# Crystals of space group Immm that contain oxygen: formation energy and band gap

We consider 9 crystals of space group Immm that contain oxygen. Their formation energy and band gap, given in the table, are results of r2SCAN calculations carried out in GPAW. The mean atomic mass is given for reference. It is determined by the formula rather than by the calculations.

| crystal | formation energy (eV/atom) | mean atomic mass (u) | band gap (eV) |
|---|---|---|---|
| Ir3RuO8 | −1.024 | 67.1 | 0.000 |
| Ir3WO8 | −1.257 | 74.0 | 0.000 |
| RuGe3O8 | −1.644 | 37.2 | 0.813 |
| IrW3O8 | −1.749 | 72.6 | 0.000 |
| ZrSi2O6 | −2.344 | 27.0 | 2.765 |
| Nb3RuO8 | −2.490 | 42.3 | 0.000 |
| HfSi2SnO8 | −2.644 | 40.1 | 3.452 |
| Lu2TaNbO8 | −3.361 | 62.6 | 2.808 |
| ZrHf3O8 | −3.744 | 62.9 | 4.325 |

A general tendency may be observed here: the higher the formation energy, the smaller, as a rule, the band gap. The tendency does not hold in every case. Compare RuGe3O8 and Nb3RuO8: the former has the higher formation energy (−1.644 eV/atom against −2.490 eV/atom), but its band gap is larger (0.813 eV against 0.000 eV). Averaged over the 3 crystals that contain iridium, the band gap is 0.000 eV. For the remaining crystals the mean is 2.361 eV.